### Results for helium interstitials: gap between filled and empty levels and defect formation energy

We calculate gap between filled and empty levels and defect formation energy for 9 helium interstitials with PBEsol, using GPAW, and list them below.

| crystal | crystal structure | defect | gap between filled and empty levels (eV) | defect formation energy (eV) |
|---|---|---|---|---|
| ZrO2 | Pnma | He interstitial, cell of 25 atoms | 4.25 | 0.02 |
| MgTe | Imm2 | He interstitial, +0.5% biaxial strain in the (110) plane, cell of 33 atoms | 2.33 | 0.30 |
| Ba2ZrTe2S2 | I4/mmm | He interstitial, cell of 36 atoms | 0.00 | 0.59 |
| MgZnS2 | P-4m2 | He interstitial, +1.5% biaxial strain in the (001) plane, cell of 33 atoms | 2.48 | 0.63 |
| Si15Ge | Amm2 | He interstitial, cell of 33 atoms | 0.48 | 0.99 |
| MgZnO2 | P3m1 | He interstitial, cell of 37 atoms | 1.83 | 1.04 |
| ZrMnO3 | R3c | He interstitial, cell of 41 atoms | 1.54 | 1.06 |
| Si6Ge5C | Cm | He interstitial, cell of 37 atoms | 0.11 | 1.09 |
| Si3GeO8 | Cmmm | He interstitial, cell of 25 atoms | 3.72 | 2.89 |

The gap between filled and empty levels and the defect formation energy show no clear relation here. The gap between filled and empty levels is largest for the He interstitial in ZrO2, at 4.25 eV, and smallest for the He interstitial in Ba2ZrTe2S2, at 0.00 eV. The defect energies use the pure elements as the source and sink of atoms. The defects themselves are neutral.